For 18 crystals that contain hafnium, the volumes per atom were calculated with PBEsol using the unnamed plane-wave code, and the results are collected in the following table. The mean atomic mass listed in the table is obtained from the formula, not from the calculations.

```
crystal,structure,volume per atom (Å³),mean atomic mass (u)
Hf2Ti3NbN6,Cm,10.3,56
ZrHfO4,I4_1/a,11.0,56
ZrHfAl3C4,P-6m2,11.7,44
ZrHfTi2O8,C222,12.7,41
HfTiN,Cmmm,13.5,80
HfPb3O8,Immm,13.7,77
BaCaHf2O6,Pm,14.1,63
HfMoO5,Cm,14.1,51
Hf2ZnIN3,P4/mmm,14.7,84
HfZnPd6,P4/mmm,14.9,110
Hf3Ti4TaSi8,Pm,15.4,71
HfTaSi2,P2_1/m,15.8,104
Zr3HfSi8,Imm2,16.2,56
ZrHf2TiSi4,Pm,16.3,76
Hf2AlCu,Heusler,17.3,112
HfTaSi2,R-3m,17.5,104
Hf2Ge,I4/mcm,18.8,143
Hf5TiTe6,P-62m,22.4,142
```

At 22.4 Å³, the volume per atom of Hf5TiTe6 is largest among these crystals, and at 10.3 Å³, that of Hf2Ti3NbN6 is smallest. In these crystals, a higher mean atomic mass generally goes along with a larger volume per atom. The trend does not hold for every pair. For HfTiN the mean atomic mass is 80 u, higher than the 56 u of Zr3HfSi8, but the volume per atom of HfTiN is 13.5 Å³, which is smaller than the 16.2 Å³ found for Zr3HfSi8. The same kind of departure appears for HfZnPd6 and ZrHf2TiSi4. The mean atomic mass is higher for HfZnPd6 than for ZrHf2TiSi4 (110 u and 76 u), and yet the volume per atom of HfZnPd6 is smaller (14.9 Å³, compared with 16.3 Å³). The 5 crystals that contain oxygen have a mean volume per atom of 13.1 Å³, while the mean for the remaining crystals is 15.8 Å³.